**Computed values: densities of states near the Fermi level of crystals that contain iodine**

This table holds calculated densities of states near the Fermi level for 7 crystals that contain iodine. The method was r2SCAN+rVV10, run in VASP. The structures were relaxed beforehand with PBE. The mean atomic mass is not a calculated result. It follows directly from the formula.

| crystal | DOS within 0.2 eV of the Fermi level (states/eV per atom) | mean atomic mass (u) |
|---|---|---|
| VHI (P6_3/mmc) | 0.812 | 60 |
| Cu2IN (P-4m2) | 0.667 | 67 |
| Ni2PI (Pmn2_1) | 0.539 | 69 |
| La2Al2I (P6_3/mmc) | 0.376 | 92 |
| CsCuI3 (P6_3/mmc) | 0.894 | 115 |
| La2Ru2I (P6_3/mmc) | 0.959 | 121 |
| La2Ir2I (P6_3/mmc) | 0.664 | 158 |

The highest density of states near the Fermi level belongs to La2Ru2I, with 0.959 states/eV per atom. The lowest density of states near the Fermi level belongs to La2Al2I, with 0.376 states/eV per atom. Knowing the mean atomic mass of a crystal here does not help to guess its density of states near the Fermi level.